Outward shift of the neighbours, defect formation energy and maximum shift of a host atom computed for point defects in crystals that contain silicon

The table lists the outward shift of the neighbours, defect formation energy and maximum shift of a host atom of 8 point defects in crystals that contain silicon, as calculated with PBE in Quantum ESPRESSO 7.5.

```
crystal,crystal structure,defect,mean outward shift of neighbours (Å),defect formation energy (eV),max. shift of a host atom (Å)
Al2SiO5,Pnma,"Si vacancy, cell of 31 atoms",0.1,14.60,0.4
W3MoSi8,Pmmm,"W vacancy (site 1 of 2), cell of 23 atoms",-0.1,3.18,0.1
TaSiC2,P3m1,"Si vacancy, cell of 35 atoms",0.4,3.09,0.4
Ta5Si3,P6_3/mcm,"Si vacancy, cell of 31 atoms",0.0,2.10,0.3
TiWSi4,F222,"Si vacancy (next to 5 Si, 3 Ti and 2 W), cell of 35 atoms",0.0,1.42,0.2
Si4GeC3,P-43m,"Ge vacancy, cell of 31 atoms",-0.1,1.07,0.1
SiGeSn2,R3m,"Sn-on-Ge antisite, cell of 28 atoms",0.1,0.16,0.1
ZrSi5N8,I-4,"Zr-on-Si antisite (site 2 of 2), cell of 28 atoms",0.3,-1.59,0.3
```

A tendency is seen for the outward shift of the neighbours to be larger in crystals whose maximum shift of a host atom is larger. This does not hold for the Si vacancy in Ta5Si3 and the Sn-on-Ge antisite in SiGeSn2. The maximum shift of a host atom of the Si vacancy in Ta5Si3 is larger, 0.3 Å against 0.1 Å, while its outward shift of the neighbours is smaller, 0.0 Å against 0.1 Å.

With atoms exchanged with the pure elements as reference, the energies of the neutral defects are given.